The electron–phonon coupling constant, mean nearest-neighbour distance and electron mean free path at 300 K of 14 crystals that contain molybdenum follow, all computed in the unnamed plane-wave code with r2SCAN.

| crystal | structure | electron–phonon coupling λ | mean nearest-neighbour distance (Å) | electron mean free path at 300 K (nm) |
|---|---|---|---|---|
| HfMo2 | cubic Laves | 0.279 | 2.8225 | 11 |
| TaWMo2 | F-43m | 0.244 | 2.7604 | 18 |
| TaNbMo4 | Cmmm | 0.203 | 2.7457 | 22 |
| Ti3Mo5 | Im-3m | 1.280 | 2.7260 | 3 |
| VMo7 | P4/mmm | 0.328 | 2.7066 | 14 |
| CuPtMo2 | Pmm2 | 0.418 | 2.6651 | 6 |
| TiVIrMo | F-43m | 0.154 | 2.6559 | 19 |
| Mo2SbAs | P-6m2 | 0.337 | 2.6006 | 7 |
| W2MoSi6 | Fmmm | 0.085 | 2.5858 | 46 |
| Al2Ru3Mo3 | R32 | 0.800 | 2.4959 | 3 |
| TiAlMoC | P6_3mc | 0.343 | 2.2697 | 6 |
| GaMo2C | R3m | 0.430 | 2.2693 | 6 |
| Mo3B2 | P4/mbm | 0.673 | 2.1919 | 5 |
| Mo3N | P6_322 | 1.035 | 2.0782 | 2 |

The electron mean free path at 300 K is longest for W2MoSi6, at 46 nm, and shortest for Mo3N, at 2 nm. A longer electron mean free path at 300 K mostly comes with a smaller electron–phonon coupling constant. Compare TaNbMo4 with TiVIrMo: the electron mean free path at 300 K of TaNbMo4 is longer at 22 nm (against 19 nm), but its electron–phonon coupling constant of 0.203 is larger than the 0.154 of TiVIrMo.